The table below holds calculated values of density, Poisson's ratio and bulk modulus for 9 crystals that contain hafnium. All of them come from vdW-DF-C09 runs in SIESTA.

| crystal | structure | density (g/cm³) | Poisson's ratio | bulk modulus (GPa) |
|---|---|---|---|---|
| HfPtSi | half-Heusler | 11.993 | 0.33 | 183 |
| HfCd2 | cubic Laves | 11.034 | 0.29 | 111 |
| HfZn2 | cubic Laves | 10.866 | 0.26 | 131 |
| HfNF | half-Heusler | 10.389 | 0.38 | 207 |
| YHfNi4 | F-43m | 10.034 | 0.31 | 175 |
| HfTiPb2O6 | P4/mmm | 9.356 | 0.28 | 185 |
| HfCdMoO6 | P312 | 7.093 | 0.33 | 135 |
| HfSeS | P-3m1 | 6.955 | 0.21 | 42 |
| HfS2 | CdI2 type | 6.303 | 0.21 | 46 |

The table shows a tendency for the bulk modulus to increase with the Poisson's ratio. HfCdMoO6 breaks the pattern relative to HfTiPb2O6. Its Poisson's ratio is higher (0.33 against 0.28), and still its bulk modulus is lower (135 GPa against 185 GPa).